Table of band gap, ionisation energy and electron affinity for films that contain indium

The table lists the band gap, ionisation energy and electron affinity of 12 films that contain indium, as calculated with WC in GPAW. Prior to these calculations, the structures had been relaxed with PBEsol.

| crystal | crystal structure | film | band gap (eV) | ionisation energy (eV) | electron affinity (eV) |
|---|---|---|---|---|---|
| ScAlInN3(010) | Imm2 | 8.9 Å | 1.6 | 4.4 | 2.83 |
| GaIn2As2P(010) | Cm | 4.2 Å | 1.7 | 5.2 | 3.50 |
| In3SbPN(11-20) | P3m1 | 4.0 Å | 1.5 | 5.0 | 3.52 |
| GaInBiSb(11-20) | R3m | 9.1 Å | 0.4 | 4.4 | 3.94 |
| AlGaInP3(010) | Cm | 7.9 Å | 1.3 | 5.4 | 4.09 |
| InCuSe2(110) | I-42d | 6.1 Å | 0.7 | 5.0 | 4.30 |
| GaInS2(100) | Pmn2_1 | 9.4 Å | 1.3 | 5.7 | 4.38 |
| InTlS2(11-20) | R-3m | 7.7 Å | 0.9 | 5.4 | 4.52 |
| GaIn2P3(010) | Imm2 | 6.1 Å | 0.5 | 5.0 | 4.53 |
| GaInN2(010) | – | 12 Å, In at the surface | 0.6 | 5.2 | 4.61 |
| InP(110) | zinc blende | 6.2 Å | 0.5 | 5.2 | 4.68 |
| Al2GaIn2P5(010) | Cm | 6.0 Å | 0.6 | 5.4 | 4.88 |

Where the electron affinity is larger, the band gap is usually smaller. This does not hold for InTlS2(11-20) and GaInBiSb(11-20). The electron affinity of InTlS2(11-20) is larger, 4.52 eV against 3.94 eV, while its band gap is larger, 0.9 eV against 0.4 eV. A further exception is found for Al2GaIn2P5(010) and GaIn2P3(010): the electron affinity of Al2GaIn2P5(010) is larger (4.88 eV against 4.53 eV), yet its band gap is larger than that of GaIn2P3(010) (0.6 eV against 0.5 eV). Among the crystals listed, the electron affinity is largest for Al2GaIn2P5(010) at 4.88 eV and smallest for ScAlInN3(010) at 2.83 eV. A similar electron affinity does not imply a similar band gap: InCuSe2(110) and GaInS2(100) have 4.30 eV and 4.38 eV but 0.7 eV and 1.3 eV.